## Overview of films with (100) faces with calculated density of states near the Fermi level, work function and surface energy

The values in this table come from PBE calculations in GPAW 26.7.0 and cover the density of states near the Fermi level, work function and surface energy of 8 films with (100) faces.

| crystal | crystal structure | film | DOS within 0.2 eV of the Fermi level (states/eV per atom) | work function (eV) | surface energy (J/m²) |
|---|---|---|---|---|---|
| LaPd2Sb2(100) | P4/nmm | 7.1 Å | 0.6 | 4.083 | 0.76 |
| YGa2Pt2(100) | I4/mmm | 4.1 Å | 0.6 | 4.088 | 1.16 |
| Ti2SiC(100) | Pmn2_1 | 4.5 Å | 0.7 | 3.873 | 2.29 |
| Co2Cu4Ag(100) | C2/m | 10.5 Å | 0.8 | 4.538 | 1.70 |
| TaWSi4(100) | C2/m | 4.0 Å | 0.8 | 4.440 | 2.12 |
| IrO2(100) | P4_2/mnm | 4.5 Å | 0.9 | 6.059 | 1.79 |
| Ti2SiSn(100) | Pmn2_1 | 3.8 Å | 1.0 | 4.372 | 1.26 |
| Rh4Ru3(100) | C2/m | 13.4 Å | 1.3 | 4.691 | 2.59 |

Ti2SiC(100) marks the lower end of the work function values with 3.873 eV, and IrO2(100) the upper end with 6.059 eV. Where the density of states near the Fermi level is higher, the work function is mostly larger too. Counter to this tendency, the work function of Ti2SiSn(100) (4.372 eV) is smaller than that of Co2Cu4Ag(100) (4.538 eV), even though the density of states near the Fermi level of Ti2SiSn(100) is higher (1.0 states/eV per atom vs 0.8 states/eV per atom).